Films with (001) faces that contain tin: density of states near the Fermi level, work function and surface energy

Each of the 8 films with (001) faces that contain tin below appears with its density of states near the Fermi level, work function and surface energy, computed with PBEsol in GPAW 26.7.0.

| crystal | crystal structure | film | DOS within 0.2 eV of the Fermi level (states/eV per atom) | work function (eV) | surface energy (J/m²) |
|---|---|---|---|---|---|
| Ni2AuSn(001) | Cmcm | 6.4 Å | 0.66 | 4.787 | 1.3 |
| Ni3Ag2Sn2(001) | C2/m | 14.9 Å | 0.66 | 4.347 | 1.2 |
| MnAl2ReSn2(001) | P-4m2 | 12.2 Å | 0.42 | 4.606 | 1.1 |
| MnAl2FeSn2(001) | P-4m2 | 6.0 Å | 0.81 | 4.677 | 1.0 |
| Cu3Sn(001) | Pmmn | 9.6 Å | 0.39 | 4.378 | 1.0 |
| PdSn4(001) | Ccce | 12.8 Å | 0.47 | 4.315 | 0.8 |
| AuSn4(001) | Ccce | 12.9 Å | 0.49 | 4.226 | 0.6 |
| Ge3Sn4(001) | C2/m | 6.1 Å | 0.41 | 4.074 | 0.4 |

There is a tendency for the surface energy to be higher where the work function is larger. Compared with Ni3Ag2Sn2(001), MnAl2FeSn2(001) has the larger work function (4.677 eV against 4.347 eV), but its surface energy, 1.0 J/m², is lower than the 1.2 J/m² of Ni3Ag2Sn2(001). Of all entries, Ni2AuSn(001) has the highest surface energy (1.3 J/m²) and Ge3Sn4(001) the lowest (0.4 J/m²).